Table of electron affinity and layer spacing for sheets that contain bromine

The table holds calculated electron affinity and layer spacing. It covers 8 sheets that contain bromine. The calculations used LDA in CP2K 2026.2.

```
crystal                     form  electron affinity (eV)  layer spacing (Å)
In2PBr                  2 layers                    5.57              11.17
ZrBrN                   2 layers                    4.98               8.48
CrBrO                   2 layers                    4.93               8.08
CrSBr                   2 layers                    5.51               7.86
CrGaS2Br2               2 layers                    5.61               7.84
CdBr2       parallel, Br over Br                    4.35               6.83
CrBr3                   2 layers                    4.91               5.92
ZnCdBr2Cl2              2 layers                    4.15               5.91
```

Of all entries, CrGaS2Br2 has the largest electron affinity: 5.61 eV. At the other end is ZnCdBr2Cl2, with 4.15 eV. The electron affinity and the layer spacing tend to rise together. A larger electron affinity usually comes with a larger layer spacing. Compare CrGaS2Br2 and ZrBrN. The electron affinity of CrGaS2Br2 is larger: 5.61 eV against 4.98 eV. But its layer spacing is smaller: 7.84 Å against 8.48 Å. The mean electron affinity is 5.24 eV for the 4 crystals that contain chromium, and 4.76 eV for the rest.